**Sheets that contain bismuth: calculated band gap and ionisation energy**

Gathered in the table are 6 sheets that contain bismuth, together with their band gap and ionisation energy as calculated with VASP using rVV10.

| crystal | form | band gap (eV) | ionisation energy (eV) |
|---|---|---|---|
| BiSe2 | single layer | 1.0 | 5.5 |
| Bi2Te3 | single layer | 0.8 | 5.5 |
| Bi4Se3S3 | single layer | 1.0 | 5.5 |
| SiBiTe3 | 3 layers | 0.7 | 5.1 |
| InBiI2Br4 | 3 layers | 1.9 | 6.7 |
| GeBiTe3 | 4 layers | 0.2 | 5.1 |

The data suggest that the ionisation energy is generally higher in crystals whose band gap is larger.